Calculated maximum atomic spin moment, distance to the site's neighbours, substitution energy and gap between filled and empty levels of point defects in crystals that contain hafnium

Using the unnamed code with r2SCAN, I calculated the maximum atomic spin moment, distance to the site's neighbours, substitution energy and gap between filled and empty levels of 6 point defects in crystals that contain hafnium, and these are the values.

\begin{tabular}{lrrrrrr}
\hline
crystal & crystal structure & defect & max. spin moment of an atom (μB) & mean distance to neighbours (Å) & substitution energy (eV) & gap between filled and empty levels (eV) \\
\hline
HfSiO4 & I4\_1/amd & Cu-doped, cell of 48 atoms & 1.048 & 2.23 & 13.8 & 0.0 \\
HfPbO3 & R3c & Ag-doped, cell of 30 atoms & 0.185 & 2.66 & 3.3 & 0.3 \\
Zr2HfTiO8 & C222 & Sb-doped, cell of 36 atoms & 0.185 & 2.06 & 7.9 & 0.3 \\
Hf3SiO8 & Immm & Nb-doped, cell of 48 atoms & 0.459 & 2.06 & -0.4 & 0.5 \\
HfSiN2O & P2\_1 & In-doped, cell of 30 atoms & 0.495 & 2.09 & 5.8 & 0.5 \\
HfTi3O8 & Cm & N-doped, cell of 36 atoms & 0.564 & 2.04 & 5.5 & 1.1 \\
\hline
\end{tabular}

Ag-doped HfPbO3 has the largest distance to the site's neighbours in the table (2.66 Å), and N-doped HfTi3O8 has the smallest distance to the site's neighbours (2.04 Å). In general, where the gap between filled and empty levels is larger, the distance to the site's neighbours tends to be smaller. One exception is In-doped HfSiN2O: its gap between filled and empty levels is larger than that of Sb-doped Zr2HfTiO8 (0.5 eV against 0.3 eV), yet its distance to the site's neighbours is larger (2.09 Å against 2.06 Å).

The defects are neutral, and their energies refer to atoms exchanged with the pure elements.